### Calculated transverse speed of sound and elastic constant C44 of crystals that contain zinc

The table lists the transverse speed of sound and elastic constant C44 of 14 crystals that contain zinc, calculated with SevenNet-0 in SevenNet.

| crystal | structure | transverse speed of sound (km/s) | C44 (GPa) |
|---|---|---|---|
| TiZnO3 | R-3c | 4.08 | 80 |
| Mg2Zn3O5 | I-4m2 | 3.06 | 67 |
| Mn3ZnGe2 | P6/mmm | 2.18 | 52 |
| MnZn | CsCl type | 1.70 | 36 |
| ZnO | wurtzite | 2.66 | 35 |
| Ca3ZnS4 | Pm-3m | 3.27 | 28 |
| Ca3ZnSe4 | Pm-3m | 2.45 | 21 |
| EuZn2AsP | P3m1 | 1.88 | 20 |
| ZnCu2PbS4 | I-42m | 1.71 | 19 |
| MgZnCd2S4 | R3m | 2.24 | 17 |
| LaZn | CsCl type | 1.45 | 16 |
| ZnInNiSb | P3m1 | 1.32 | 14 |
| BaZn | CsCl type | 1.31 | 9 |
| Na2Zn | I4/mcm | 1.85 | 8 |

On the whole, the transverse speed of sound and the elastic constant C44 rise together: where the transverse speed of sound is higher, the elastic constant C44 is mostly higher too. MgZnCd2S4 and MnZn go against this tendency. The transverse speed of sound of MgZnCd2S4 is higher (2.24 km/s against 1.70 km/s), while its elastic constant C44 is lower: 17 GPa against 36 GPa. The same holds for Ca3ZnS4 and Mn3ZnGe2: although Ca3ZnS4 has a higher transverse speed of sound, 3.27 km/s compared with 2.18 km/s, its elastic constant C44 (28 GPa) is lower than that of Mn3ZnGe2 (52 GPa). Among these crystals, the transverse speed of sound is highest for TiZnO3 and lowest for BaZn, at 4.08 km/s and 1.31 km/s respectively. Grouping the table shows a mean transverse speed of sound of 3.27 km/s among the 3 crystals that contain oxygen and of 1.94 km/s among the remainder.